This table brings together 13 crystals that contain cobalt and reports their maximum atomic spin moments, which we compute with WC in FLEUR. We take the geometries from an earlier relaxation with PBE. The mean atomic mass does not come from the calculations but follows directly from the formula. These calculations leave open whether every crystal listed here can be made. Some exist only on paper.

| crystal | structure | mean atomic mass (u) | max. spin moment of an atom (μB) |
|---|---|---|---|
| CoCuRePb | F-43m | 129 | 1.203 |
| CoW2Si | F-43m | 114 | 0.816 |
| Fe3CoNi4Pt4 | Pmm2 | 103 | 3.069 |
| FeCoCuPb | F-43m | 96 | 2.865 |
| CoNi9Pt2 | P4/mmm | 81 | 1.870 |
| CoRh | P4/mmm | 81 | 1.597 |
| Co3CuAg2 | P3m1 | 76 | 1.749 |
| Co10NiIr | P3m1 | 70 | 1.754 |
| CoNiCu2 | Pmm2 | 61 | 1.701 |
| MnCoNi6 | P4/mmm | 58 | 3.296 |
| FeCo3 | Fm-3m | 58 | 2.663 |
| MnFe4Co3 | Cmm2 | 57 | 2.597 |
| AlCo2Cu2 | I4/mmm | 54 | 0.695 |

Knowing the maximum atomic spin moment of a crystal here tells little about its mean atomic mass. The 4 crystals that contain iron have a mean maximum atomic spin moment of 2.798 μB, the others one of 1.631 μB.